Crystals with the rock-salt structure: lattice parameter a and density

We have now calculated the lattice parameter a and density for 6 crystals with the rock-salt structure, using SevenNet-l3i5 in SevenNet, and the results are collected in the table. Unlike the other columns, the mean atomic mass comes straight from the formula rather than from the calculations.

```
crystal,a (Å),density (g/cm³),mean atomic mass (u)
LiF,4.085,2.5,12.97
CrC,4.105,6.1,32.00
PbO,5.258,10.2,111.60
HoAs,5.801,8.2,119.93
AgBr,5.853,6.2,93.89
TlBr,6.758,6.1,142.14
```

As a rough rule here, the larger the lattice parameter a, the higher the mean atomic mass. AgBr and PbO go against this. The lattice parameter a of AgBr is larger (5.853 Å versus 5.258 Å), but its mean atomic mass, 93.89 u, is lower than the 111.60 u of PbO. The lattice parameter a is largest for TlBr and smallest for LiF, with values of 6.758 Å and 4.085 Å.